The following table collects the calculated mean nearest-neighbour distance, work function and density of states near the Fermi level of 17 films that contain platinum. The calculations were carried out in VASP at the r2SCAN level.

| crystal | crystal structure | film | mean nearest-neighbour distance (Å) | work function (eV) | DOS within 0.2 eV of the Fermi level (states/eV per atom) |
|---|---|---|---|---|---|
| LaInPt(10-10) | P-62m | 6.6 Å | 2.8753 | 2.64 | 0.78 |
| YGaPt(10-10) | P-62m | 18.9 Å | 2.7386 | 3.30 | 0.63 |
| LiSc2Pt(110) | Heusler | 6.9 Å | 2.7975 | 3.50 | 1.19 |
| Ag2Pt3(001) | C2/m | 9.0 Å | 2.7299 | 4.36 | 0.75 |
| Cu5Pt(100) | C2/m | 5.2 Å | 2.4931 | 4.48 | 0.40 |
| CuPt(100) | C2/m | 6.6 Å | 2.5486 | 4.64 | 0.82 |
| NiPtSi2(010) | Pmc2_1 | 5.8 Å | 2.2985 | 4.74 | 0.61 |
| PtIrGe2(100) | Pmn2_1 | 7.4 Å | 2.4346 | 4.81 | 0.52 |
| PtSi(001) | Pnma | 11.8 Å | 2.4017 | 4.84 | 0.26 |
| PtGe(100) | Pnma | 11.5 Å | 2.4760 | 4.93 | 0.32 |
| Cu3Pt(311) | Cu3Au type | 4.4 Å | 2.4762 | 4.96 | 0.38 |
| CoPtSi2(001) | P2_1 | 9.4 Å | 2.3296 | 5.13 | 0.54 |
| Pt2Si(10-10) | P-62m | 22.5 Å | 2.4036 | 5.15 | 0.23 |
| HgPt3(111) | Cu3Au type | 6.9 Å | 2.7920 | 5.16 | 1.03 |
| PtRu5(010) | Pmmn | 6.4 Å | 2.5971 | 5.28 | 1.15 |
| NiPtRu2(110) | Pmmm | 8.7 Å | 2.5122 | 5.29 | 1.48 |
| PdPt(110) | P4/mmm | 17.5 Å | 2.7450 | 5.41 | 1.76 |

The mean nearest-neighbour distance and the density of states near the Fermi level tend to rise together across the table. Of LaInPt(10-10) and NiPtRu2(110), it is LaInPt(10-10) that has the larger mean nearest-neighbour distance (2.8753 Å, against 2.5122 Å for NiPtRu2(110)). Its density of states near the Fermi level, however, is lower: 0.78 states/eV per atom against 1.48 states/eV per atom.